Table of minimum optical phonon frequency, band gap, transverse speed of sound and Poisson's ratio for crystals that contain yttrium

Below are 9 crystals that contain yttrium with their minimum optical phonon frequency, band gap, transverse speed of sound and Poisson's ratio. All values are calculated, with PBEsol in the unnamed plane-wave code.

| crystal | structure | min. optical phonon at Γ (cm⁻¹) | band gap (eV) | transverse speed of sound (km/s) | Poisson's ratio |
|---|---|---|---|---|---|
| YSc4N5 | I4/mmm | 92.17 | 0.0 | 5.7 | 0.194 |
| YSc4N5 | Immm | 148.72 | 0.0 | 5.7 | 0.197 |
| Y2Sc5InN8 | P4/mmm | 40.95 | 0.2 | 5.0 | 0.217 |
| Y3TiN4 | Cmmm | 82.91 | 0.0 | 4.9 | 0.207 |
| Y3In2N5 | Immm | 85.64 | 0.9 | 3.9 | 0.245 |
| YScCO | P6_3mc | 77.07 | 1.2 | 3.8 | 0.302 |
| LuYO3 | R3c | 125.04 | 4.2 | 3.0 | 0.305 |
| YTiTa2O8 | C2 | 111.15 | 0.0 | 2.9 | 0.337 |
| SmY | NiAs type | 38.09 | 0.0 | 1.7 | 0.235 |

- As a rule, the Poisson's ratio falls as the transverse speed of sound rises in this table, though not in every case.
- I note YScCO and SmY as one departure from the rule. The transverse speed of sound of YScCO (3.8 km/s) is higher than that of SmY (1.7 km/s), and still its Poisson's ratio, 0.302, is higher than 0.235.
- The 3 crystals that contain oxygen have a mean Poisson's ratio of 0.315, the others one of 0.216.
- No crystal here has a Poisson's ratio above that of YTiTa2O8 (0.337) or below that of YSc4N5 (I4/mmm) (0.194).